Computed shear modulus, volume per atom and Poisson's ratio in crystals of three elements

We calculated the shear modulus, volume per atom and Poisson's ratio of 11 crystals of three elements with PBEsol in VASP 6.6.1 and give the results in the table.

| crystal | structure | shear modulus (GPa) | volume per atom (Å³) | Poisson's ratio |
|---|---|---|---|---|
| Ga2AsP | P-4m2 | 48.09 | 21.331 | 0.24 |
| Al3Rh2Ru | P-3m1 | 127.22 | 13.084 | 0.26 |
| V2W3C5 | P-6m2 | 219.25 | 9.851 | 0.25 |
| ZrPb2O6 | P-3m1 | 60.79 | 12.070 | 0.33 |
| SrZrO3 | Pnma | 87.38 | 13.714 | 0.27 |
| GdY2N3 | P-3m1 | 122.52 | 14.515 | 0.21 |
| CsLaS2 | R-3m | 21.96 | 31.518 | 0.27 |
| Li4HI3 | Pm-3m | 15.81 | 23.185 | 0.22 |
| SiSn2C3 | Cmc2_1 | 113.95 | 13.775 | 0.21 |
| Zn4InAs3 | P4/mmm | 12.97 | 20.235 | 0.36 |
| YTaSe4 | P2/c | 19.32 | 24.236 | 0.37 |

In most cases a crystal whose volume per atom is larger than another's has a shear modulus that is lower. This does not hold for GdY2N3 against ZrPb2O6. With 14.515 Å³ its volume per atom is larger than the 12.070 Å³ of ZrPb2O6, but its shear modulus is higher: 122.52 GPa compared with 60.79 GPa. The shear modulus is highest for V2W3C5 (219.25 GPa) and lowest for Zn4InAs3 (12.97 GPa).